The table lists the elastic constant C44, Poisson's ratio and estimated Vickers hardness of 8 crystals that contain silicon. All values were calculated with r2SCAN in the unnamed plane-wave code.

| crystal | structure | C44 (GPa) | Poisson's ratio | estimated Vickers hardness (GPa) |
|---|---|---|---|---|
| SiSn5 | P-3m1 | 24.2 | 0.2511 | 4.29 |
| SiSn | P-6m2 | 31.4 | 0.2312 | 6.25 |
| Si2GeSn | P31m | 39.9 | 0.2178 | 7.65 |
| SiGe7 | P3m1 | 48.7 | 0.1940 | 8.69 |
| SiGe4Sn3 | P-43m | 50.4 | 0.2225 | 6.17 |
| SiGe4 | R-3m | 53.0 | 0.1945 | 8.88 |
| Si13C | R3 | 69.9 | 0.2087 | 11.62 |
| Si7Ge8Sn | F-43m | 70.7 | 0.2027 | 8.87 |

The highest Poisson's ratio in the table belongs to SiSn5, at 0.2511. The lowest belongs to SiGe7, at 0.1940. Crystals with a higher Poisson's ratio mostly have a lower estimated Vickers hardness. Not every pair follows the trend. For Si13C, the Poisson's ratio is 0.2087 and the estimated Vickers hardness is 11.62 GPa. For SiGe7, they are 0.1940 and 8.69 GPa. So Si13C has the higher Poisson's ratio but the higher estimated Vickers hardness. Take the 5 crystals that contain tin. Their Poisson's ratios average 0.2251. The remaining crystals average 0.1991.